Below are 17 crystals that contain zirconium. Their band gap and volume per atom come from PBEsol+U calculations carried out in VASP. Only the mean atomic mass is taken from the formula. The other values are calculated.

```json
[
  {"crystal": "SrZrO3 (I4/mcm)", "band gap (eV)": 3.684, "mean atomic mass (u)": 45, "volume per atom (Å³)": 13.742},
  {"crystal": "ZrHfSi2O8 (Immm)", "band gap (eV)": 1.571, "mean atomic mass (u)": 38, "volume per atom (Å³)": 10.194},
  {"crystal": "ZrTi3O8 (P-42m)", "band gap (eV)": 2.766, "mean atomic mass (u)": 30, "volume per atom (Å³)": 10.101},
  {"crystal": "ZrTiSe4 (P-4m2)", "band gap (eV)": 0.162, "mean atomic mass (u)": 76, "volume per atom (Å³)": 22.253},
  {"crystal": "ZrHfGe2O8 (P422)", "band gap (eV)": 3.598, "mean atomic mass (u)": 45, "volume per atom (Å³)": 10.246},
  {"crystal": "SrZr3O6 (P4/mmm)", "band gap (eV)": 0.000, "mean atomic mass (u)": 46, "volume per atom (Å³)": 13.722},
  {"crystal": "Sr2ZrTiO6 (P4/mmm)", "band gap (eV)": 2.593, "mean atomic mass (u)": 41, "volume per atom (Å³)": 13.058},
  {"crystal": "ZrHfTi2O8 (P422)", "band gap (eV)": 3.195, "mean atomic mass (u)": 41, "volume per atom (Å³)": 10.419},
  {"crystal": "Ba2ZrTiO6 (Fm-3m)", "band gap (eV)": 2.608, "mean atomic mass (u)": 51, "volume per atom (Å³)": 13.784},
  {"crystal": "ZrHf3O8 (P-42m)", "band gap (eV)": 4.358, "mean atomic mass (u)": 63, "volume per atom (Å³)": 10.855},
  {"crystal": "BaSrZrTiO6 (F-43m)", "band gap (eV)": 2.718, "mean atomic mass (u)": 46, "volume per atom (Å³)": 13.362},
  {"crystal": "ZrHf2TiO8 (P-42m)", "band gap (eV)": 3.627, "mean atomic mass (u)": 52, "volume per atom (Å³)": 10.612},
  {"crystal": "LuZrHf2 (Pmm2)", "band gap (eV)": 0.000, "mean atomic mass (u)": 156, "volume per atom (Å³)": 22.862},
  {"crystal": "Sr2ZrTiO6 (Fm-3m)", "band gap (eV)": 2.660, "mean atomic mass (u)": 41, "volume per atom (Å³)": 13.013},
  {"crystal": "ZrTiS4 (P-4m2)", "band gap (eV)": 0.530, "mean atomic mass (u)": 45, "volume per atom (Å³)": 19.044},
  {"crystal": "ZrO2 (fluorite)", "band gap (eV)": 3.317, "mean atomic mass (u)": 41, "volume per atom (Å³)": 10.842},
  {"crystal": "ZrTiO4 (P-4m2)", "band gap (eV)": 2.827, "mean atomic mass (u)": 34, "volume per atom (Å³)": 10.474}
]
```

LuZrHf2 has the largest volume per atom in the table, 22.862 Å³, and ZrTi3O8 the smallest, 10.101 Å³. Crystals with a higher mean atomic mass mostly have a larger volume per atom as well. ZrHf3O8 and ZrTiS4 go against this tendency: ZrHf3O8 has the higher mean atomic mass (63 u against 45 u), yet its volume per atom, 10.855 Å³, is smaller than that of ZrTiS4, 19.044 Å³. ZrHf2TiO8 and SrZrO3 also do not follow the rule. Judged by mean atomic mass, ZrHf2TiO8 ranks above SrZrO3 (52 u against 45 u), whereas its volume per atom is smaller than that of SrZrO3, at 10.612 Å³ compared with 13.742 Å³. Replacing one element by the next one down its group raises the volume per atom each time: ZrTiO4 10.474 Å³, ZrTiS4 19.044 Å³, ZrTiSe4 22.253 Å³.